The table lists 16 point defects in crystals that contain titanium with their defect formation energy and gap between filled and empty levels. All values were calculated with r2SCAN in VASP.

| crystal | crystal structure | defect | defect formation energy (eV) | gap between filled and empty levels (eV) |
|---|---|---|---|---|
| KLaTi2O6 | P4/mmm | Li interstitial, cell of 41 atoms | 0.7 | 0.0 |
| TiCd2SnO6 | R3 | H interstitial, cell of 41 atoms | 1.2 | 0.0 |
| Zr2HfTiO8 | I-42m | Ti-on-Zr antisite, cell of 48 atoms | 1.6 | 3.6 |
| Ti3Ga | P6_3/mmc | Ti vacancy, cell of 23 atoms | 2.0 | 0.0 |
| TiSn3S8 | R-3m | Sn vacancy, cell of 23 atoms | 2.3 | 1.2 |
| Zr3TiO8 | I-42m | Ti-on-Zr antisite (8-fold site), cell of 24 atoms | 2.5 | 2.8 |
| BaTiO3 | Amm2 | Ti-on-Ba antisite, cell of 30 atoms | 3.3 | 0.0 |
| TiPtSn | half-Heusler | Pt vacancy, cell of 23 atoms | 3.9 | 0.6 |
| Ti3Al | P6_3/mmc | Al vacancy, cell of 23 atoms | 4.2 | 0.0 |
| NaTi2BiO6 | R3 | Na vacancy, cell of 39 atoms | 4.8 | 0.4 |
| Ti2ZnCdO6 | R3 | O vacancy (3-fold site), cell of 39 atoms | 5.2 | 1.7 |
| Mg2TiGeO6 | R3 | Ge interstitial, cell of 41 atoms | 5.9 | 1.8 |
| TiZn2O4 | P4_322 | Zn vacancy (6-fold site), cell of 27 atoms | 5.9 | 0.0 |
| MgTiO3 | C2/m | O vacancy (site 2 of 3), cell of 29 atoms | 6.8 | 0.9 |
| Sr2ZrTiO6 | I4/m | Sr vacancy, cell of 39 atoms | 9.5 | 0.0 |
| ZrTi3O8 | P2 | Ti vacancy (site 1 of 3), cell of 23 atoms | 16.2 | 0.7 |

Split the table in two. The 4 crystals that contain zirconium have a mean gap between filled and empty levels of 1.8 eV. The remaining ones average 0.6 eV. Knowing the gap between filled and empty levels of a crystal here does not tell us much about its defect formation energy.

We treat the defects as neutral. Atoms are exchanged with the pure elements in the energies given.